This table shows the electron affinity, minimum direct gap, ionisation energy and surface energy of 8 films that contain oxygen. None of the values is measured: all were calculated in VASP 6.6.1 with r2SCAN.

| crystal | crystal structure | film | electron affinity (eV) | minimum direct gap (eV) | ionisation energy (eV) | surface energy (J/m²) |
|---|---|---|---|---|---|---|
| Ta2O5(001) | C2/c | 5.4 Å | 4.7 | 3.231 | 7.8 | 1.741 |
| TaRhO4(110) | I4_1md | 4.7 Å | 6.2 | 1.468 | 7.5 | 1.352 |
| NaNO2(010) | Imm2 | 13.6 Å | 4.3 | 2.324 | 6.6 | 0.448 |
| HfO2(100) | C2/m | 6.3 Å | 2.2 | 3.718 | 5.9 | 1.876 |
| AlInCu2O4(10-10) | P-3m1 | 5.3 Å | 4.1 | 1.533 | 5.0 | 0.740 |
| GaCuO2(11-20) | R-3m | 5.9 Å | 3.8 | 1.014 | 4.9 | 1.138 |
| Na3In2CoO6(010) | C2/m | 14.1 Å | 2.9 | 1.293 | 4.1 | 1.514 |
| Cs2O(11-20) | R-3m | 8.2 Å | 1.0 | 1.108 | 2.0 | 0.217 |

The ionisation energy ranges from 2.0 eV for Cs2O(11-20) to 7.8 eV for Ta2O5(001). If we compare the electron affinity with the ionisation energy, we see a general tendency for a larger electron affinity to come with a higher ionisation energy. We should not read too much into this tendency. For GaCuO2(11-20) the electron affinity is 3.8 eV and for HfO2(100) it is 2.2 eV, so GaCuO2(11-20) has the larger electron affinity. Its ionisation energy, however, is lower, at 4.9 eV against 5.9 eV.